## Chlorine-doped crystals that contain oxygen compared by maximum gap near the Fermi level, change in volume per atom and distance to the site's neighbours

For 9 chlorine-doped crystals that contain oxygen we give the maximum gap near the Fermi level, change in volume per atom and distance to the site's neighbours. All values were computed with PBE using GPAW.

```
crystal   crystal structure                      defect  max. gap near the Fermi level (eV)  change in volume (%)  mean distance to neighbours (Å)
TiO2                   Pnma  Cl-doped, cell of 24 atoms                                 2.8                −0.098                           2.4227
Y2SiGeO7                 Cm  Cl-doped, cell of 33 atoms                                 2.7                 2.541                           2.1035
SiGeN2O                  Cm  Cl-doped, cell of 30 atoms                                 2.6                 3.055                           2.3369
Cd2As2O7               C2/m  Cl-doped, cell of 33 atoms                                 1.3                 3.587                           2.8495
MgZnW2O8                 P2  Cl-doped, cell of 24 atoms                                 2.5                 5.946                           2.3781
KO                    P-62m  Cl-doped, cell of 36 atoms                                 2.5                 7.075                           2.9126
Cu2O                  Pn-3m  Cl-doped, cell of 24 atoms                                 0.4                 7.445                           2.2267
GeO2               P4_2/mnm  Cl-doped, cell of 24 atoms                                 0.4                 8.622                           2.3103
SiGeO4                 Cmmm  Cl-doped, cell of 24 atoms                                 1.8                15.884                           2.3725
```

Cl-doped KO has the largest distance to the site's neighbours in the table (2.9126 Å) and Cl-doped Y2SiGeO7 the smallest (2.1035 Å). The maximum gap near the Fermi level and the distance to the site's neighbours appear unrelated for these crystals. Splitting the table, the 4 crystals that contain germanium average 2.2808 Å in distance to the site's neighbours, while the others average 2.5579 Å.